Results for films that contain sodium: mean nearest-neighbour distance and band gap

Below are the mean nearest-neighbour distance and band gap of 6 films that contain sodium. They were calculated with SIESTA, using AM05.

| crystal | crystal structure | film | mean nearest-neighbour distance (Å) | band gap (eV) |
|---|---|---|---|---|
| NaBr(110) | rock salt | 8.4 Å | 2.8890 | 3.962 |
| Na4SeS(101) | P4/mmm | 15.3 Å | 2.8601 | 2.396 |
| NaBiSeS(11-20) | R3m | 6.1 Å | 2.7213 | 0.687 |
| Na3N(11-20) | P6/mmm | 8.9 Å | 2.3802 | 0.000 |
| NaBi3(0001) | P6_3/mmc | 11.2 Å | 3.3824 | 0.000 |
| NaBi(110) | P4/mmm | 12.0 Å | 3.3585 | 0.000 |

The 3 crystals that contain bismuth had a mean band gap of 0.229 eV, the others one of 2.119 eV. In these results, mean nearest-neighbour distance and band gap did not appear to be related in any clear way.